Calculated band gaps of crystals with the wurtzite structure

In the following table, 9 crystals with the wurtzite structure are compared by their band gaps, as calculated with PBEsol in Elk. Before these calculations, all structures had been relaxed using r2SCAN. Unlike the other columns, the mean atomic mass is derived from the formula rather than from the calculations. Band gaps calculated with PBEsol are usually smaller than measured ones.

\begin{tabular}{lrr}
\hline
crystal & band gap (eV) & mean atomic mass (u) \\
\hline
InP & 0.55 & 72.90 \\
GaN & 1.85 & 41.87 \\
HgSe & 0.00 & 139.78 \\
CdS & 1.02 & 72.23 \\
AlN & 4.16 & 20.49 \\
InN & 0.00 & 64.41 \\
InAs & 0.00 & 94.87 \\
GeSn & 0.00 & 95.67 \\
MgTe & 2.35 & 75.95 \\
\hline
\end{tabular}

In the series InN 0.00 eV, InP 0.55 eV, InAs 0.00 eV, where one element is replaced by the next one down in the same group, the band gap does not change in a single direction. As a rule, though with some exceptions, the mean atomic mass is lower for crystals whose band gap is larger. The tendency does not hold for MgTe and InN: MgTe has the larger band gap of the two, 2.35 eV against 0.00 eV, but its mean atomic mass, 75.95 u, is higher than that of InN, 64.41 u. Separating the 3 crystals that contain indium from the rest gives mean band gap values of 0.18 eV and 1.56 eV respectively.